The following table contains 17 films with (110) faces that contain ruthenium. For each, the work function and mean nearest-neighbour distance were computed with PBE in Quantum ESPRESSO.

```json
[
  {"crystal": "Pt4Ru(110)", "crystal structure": "I4/mmm", "film": "7.8 Å", "work function (eV)": 5.48, "mean nearest-neighbour distance (Å)": 2.6612},
  {"crystal": "RuSi(110)", "crystal structure": "CsCl type", "film": "10.4 Å", "work function (eV)": 4.89, "mean nearest-neighbour distance (Å)": 2.4930},
  {"crystal": "Fe2NiRu(110)", "crystal structure": "P4/mmm", "film": "6.3 Å", "work function (eV)": 4.85, "mean nearest-neighbour distance (Å)": 2.4786},
  {"crystal": "FeRu2Si(110)", "crystal structure": "Heusler", "film": "4.2 Å", "work function (eV)": 4.76, "mean nearest-neighbour distance (Å)": 2.4844},
  {"crystal": "Al2RhRu(110)", "crystal structure": "P4/mmm", "film": "6.4 Å", "work function (eV)": 4.72, "mean nearest-neighbour distance (Å)": 2.5658},
  {"crystal": "Ta2RuRe(110)", "crystal structure": "Heusler", "film": "6.8 Å", "work function (eV)": 4.70, "mean nearest-neighbour distance (Å)": 2.7009},
  {"crystal": "TiTaRu2(110)", "crystal structure": "–", "film": "9 Å, Ta at the surface", "work function (eV)": 4.69, "mean nearest-neighbour distance (Å)": 2.6176},
  {"crystal": "TaNbRu2(110)", "crystal structure": "P4/mmm", "film": "8.7 Å", "work function (eV)": 4.64, "mean nearest-neighbour distance (Å)": 2.6509},
  {"crystal": "RuGe(110)", "crystal structure": "CsCl type", "film": "4.3 Å", "work function (eV)": 4.61, "mean nearest-neighbour distance (Å)": 2.5968},
  {"crystal": "TiAlNiRu(110)", "crystal structure": "P4mm", "film": "6.5 Å", "work function (eV)": 4.56, "mean nearest-neighbour distance (Å)": 2.5197},
  {"crystal": "NiRuGe2(110)", "crystal structure": "P4/mmm", "film": "6.5 Å", "work function (eV)": 4.55, "mean nearest-neighbour distance (Å)": 2.5371},
  {"crystal": "TiNbRu2(110)", "crystal structure": "–", "film": "9 Å, Nb at the surface", "work function (eV)": 4.49, "mean nearest-neighbour distance (Å)": 2.6156},
  {"crystal": "NbAlRu2(110)", "crystal structure": "Heusler", "film": "8.7 Å", "work function (eV)": 4.48, "mean nearest-neighbour distance (Å)": 2.5976},
  {"crystal": "Ru(110)", "crystal structure": "fcc", "film": "6.7 Å", "work function (eV)": 4.38, "mean nearest-neighbour distance (Å)": 2.5702},
  {"crystal": "Hf2NiRu(110)", "crystal structure": "P4/mmm", "film": "9.1 Å", "work function (eV)": 4.16, "mean nearest-neighbour distance (Å)": 2.6386},
  {"crystal": "ZrCrRu2(110)", "crystal structure": "P4/mmm", "film": "4.5 Å", "work function (eV)": 4.12, "mean nearest-neighbour distance (Å)": 2.5299},
  {"crystal": "ScRu(110)", "crystal structure": "CsCl type", "film": "13.6 Å", "work function (eV)": 4.12, "mean nearest-neighbour distance (Å)": 2.7463}
]
```

In this table, the work function shows no clear dependence on the mean nearest-neighbour distance.